For 11 crystals that contain potassium, we calculated the formation energy, volume per atom and band gap on the k-point mesh with PBE+U as implemented in VASP 6.6.1. Gaps under 0.1 eV are given as zero.

| crystal | formation energy (eV/atom) | volume per atom (Å³) | gap on the k-point mesh (eV) |
|---|---|---|---|
| K4Co3O5 (P-1) | -1.38 | 16.92 | 1.3 |
| KNaMnO2 (Cccm) | -1.69 | 16.35 | 1.5 |
| K2V2Sb2O7 (P-3m1) | -2.09 | 20.20 | 1.8 |
| RbK3EuBr6 (R-3c) | -2.13 | 38.54 | 2.5 |
| KCoBO3 (P2_12_12_1) | -2.17 | 13.92 | 3.0 |
| KMnPdF5 (Imma) | -2.48 | 16.45 | 0.5 |
| KNbV2O8 (R-3) | -2.57 | 17.31 | 2.6 |
| KFe2F6 (C2/c) | -2.76 | 16.17 | 1.7 |
| K2NaFe2F7 (Ccce) | -2.80 | 15.28 | 3.1 |
| K2GaNiF7 (Imma) | -2.88 | 14.64 | 5.1 |
| KMgCrF6 (Imma) | -3.36 | 15.42 | 3.5 |

A higher formation energy generally goes with a smaller band gap on the k-point mesh, although not in every case. K2V2Sb2O7 and KMnPdF5 run against this tendency. K2V2Sb2O7 has the higher formation energy of the two (-2.09 eV/atom against -2.48 eV/atom), yet its band gap on the k-point mesh is larger (1.8 eV against 0.5 eV).

Another counterexample is KCoBO3. Although its formation energy (-2.17 eV/atom) is higher than that of KFe2F6 (-2.76 eV/atom), its band gap on the k-point mesh (3.0 eV) is larger than that of KFe2F6 (1.7 eV). A mean formation energy of -2.86 eV/atom is found for the 5 crystals that contain fluorine, while the other crystals average -2.00 eV/atom. K4Co3O5 shows the highest formation energy, -1.38 eV/atom. At the other end, KMgCrF6 has the lowest formation energy, -3.36 eV/atom.